Calculated ionisation energy, electron affinity and mean nearest-neighbour distance of films that contain gallium

The table lists 13 films that contain gallium with their ionisation energy, electron affinity and mean nearest-neighbour distance. All values were calculated with PBE in GPAW 26.7.0.

```
crystal            crystal structure    film  ionisation energy (eV)  electron affinity (eV)  mean nearest-neighbour distance (Å)
Ga3SbAs2(100)                  I-4m2   6.3 Å                   4.729                   4.588                                2.532
Al2Ga2InSb5(100)                Imm2   6.7 Å                   4.760                   4.557                                2.701
Ga2SbAs(11-20)                  P3m1   8.5 Å                   4.949                   3.842                                2.522
Ga2SiTe(11-20)                  P3m1   6.2 Å                   4.990                   4.429                                2.512
LiGaAsI(11-20)                   R3m   6.2 Å                   5.013                   4.098                                2.565
GaBSb2(11-20)                    R3m   4.1 Å                   5.023                   4.116                                2.320
CsRbGa2S4(100)                    C2  10.6 Å                   5.075                   2.609                                2.576
AlGa2SbAs2(11-20)               P3m1   4.2 Å                   5.220                   3.755                                2.474
GaCuSeS(11-20)                  P3m1   3.9 Å                   5.347                   3.762                                2.301
AlGaSbAs(11-20)                 P3m1   4.2 Å                   5.352                   3.706                                2.485
GaAs(11-20)                 wurtzite   4.1 Å                   5.501                   3.686                                2.437
AlGaSe3(010)                      Cc   6.8 Å                   5.692                   4.155                                2.410
Ga2S3(010)                        Cc  13.1 Å                   6.167                   4.441                                2.269
```

- In most cases, a crystal with a larger mean nearest-neighbour distance has a lower ionisation energy. This is a tendency, not a law.
- GaBSb2(11-20) and AlGaSbAs(11-20) are a counterexample. With 2.485 Å against 2.320 Å, AlGaSbAs(11-20) has the larger mean nearest-neighbour distance. But its ionisation energy is higher: 5.352 eV, against 5.023 eV for GaBSb2(11-20).
- Of all crystals here, Al2Ga2InSb5(100) has the largest mean nearest-neighbour distance. Its value is 2.701 Å. The smallest mean nearest-neighbour distance belongs to Ga2S3(010), with 2.269 Å.